### Results for films with (001) faces that contain tungsten: work function, mean nearest-neighbour distance and density of states near the Fermi level

The following table summarises the work function, mean nearest-neighbour distance and density of states near the Fermi level obtained so far for 13 films with (001) faces that contain tungsten. Every value comes from a calculation with PBEsol, run in VASP 6.6.1.

<table>
<tr><th>crystal</th><th>crystal structure</th><th>film</th><th>work function (eV)</th><th>mean nearest-neighbour distance (Å)</th><th>DOS within 0.2 eV of the Fermi level (states/eV per atom)</th></tr>
<tr><td>TaWMoSi6(001)</td><td>–</td><td>10 Å, Ta at the surface</td><td>4.92</td><td>2.5891</td><td>0.4</td></tr>
<tr><td>AgW2(001)</td><td>Fmmm</td><td>13.9 Å</td><td>5.76</td><td>2.6951</td><td>0.8</td></tr>
<tr><td>Nb2W(001)</td><td>–</td><td>10 Å, Nb at the surface</td><td>3.93</td><td>2.7316</td><td>1.3</td></tr>
<tr><td>WMo2Ge(001)</td><td>–</td><td>10 Å, Ge at the surface</td><td>4.56</td><td>2.6560</td><td>0.5</td></tr>
<tr><td>W7Mo2(001)</td><td>–</td><td>14 Å, Mo at the surface</td><td>3.98</td><td>2.6837</td><td>0.7</td></tr>
<tr><td>WMo2(001)</td><td>Fmmm</td><td>13.3 Å</td><td>4.65</td><td>2.6668</td><td>0.8</td></tr>
<tr><td>W3Si4Ge2(001)</td><td>C2/m</td><td>13.5 Å</td><td>4.16</td><td>2.5580</td><td>0.5</td></tr>
<tr><td>W3Si4As2(001)</td><td>–</td><td>12 Å, As at the surface</td><td>4.90</td><td>2.6136</td><td>0.7</td></tr>
<tr><td>WSi2(001)</td><td>–</td><td>12 Å, Si at the surface</td><td>4.52</td><td>2.5410</td><td>0.5</td></tr>
<tr><td>Ta2W7(001)</td><td>–</td><td>14 Å, Ta at the surface</td><td>4.17</td><td>2.7198</td><td>0.9</td></tr>
<tr><td>TaReW(001)</td><td>–</td><td>14 Å, Re at the surface</td><td>4.74</td><td>2.6587</td><td>0.6</td></tr>
<tr><td>TiWSi(001)</td><td>–</td><td>7 Å, W at the surface</td><td>4.98</td><td>2.5591</td><td>0.7</td></tr>
<tr><td>TiAlW(001)</td><td>Fmm2</td><td>14.0 Å</td><td>4.53</td><td>2.6526</td><td>1.1</td></tr>
</table>

The table suggests that a larger mean nearest-neighbour distance goes, more often than not, with a higher density of states near the Fermi level. This tendency does not hold everywhere. WMo2Ge(001) has a larger mean nearest-neighbour distance than TiWSi(001) (2.6560 Å against 2.5591 Å), yet its density of states near the Fermi level of 0.5 states/eV per atom is lower than the 0.7 states/eV per atom of TiWSi(001). Another pair that departs from the tendency is W7Mo2(001) and TiAlW(001). Although the mean nearest-neighbour distance of W7Mo2(001) is larger, at 2.6837 Å compared with 2.6526 Å, its density of states near the Fermi level is lower, with 0.7 states/eV per atom against 1.1 states/eV per atom for TiAlW(001).